Calculated density, band gap and volume per atom of crystals of space group Fmm2

This section turns to 6 crystals of space group Fmm2, whose density, band gap and volume per atom were computed with PBE as implemented in the unnamed plane-wave code and are listed in the table that follows. It should be kept in mind that the mean atomic mass is determined by the formula and is not an outcome of the calculations.

```
crystal  density (g/cm³)  band gap (eV)  volume per atom (Å³)  mean atomic mass (u)
YAl7N8             3.713            2.5                10.896                  24.4
PbSe               4.063            1.6                58.477                 143.1
ScAl7N8            3.452            2.9                10.399                  21.6
Ir4W              17.174            0.0                18.424                 190.5
Zn3S2              4.273            0.0                20.227                  52.1
Rh3Os5            18.443            0.0                14.179                 157.5
```

The density and the band gap tend to run in opposite directions here: a higher density usually goes together with a smaller band gap.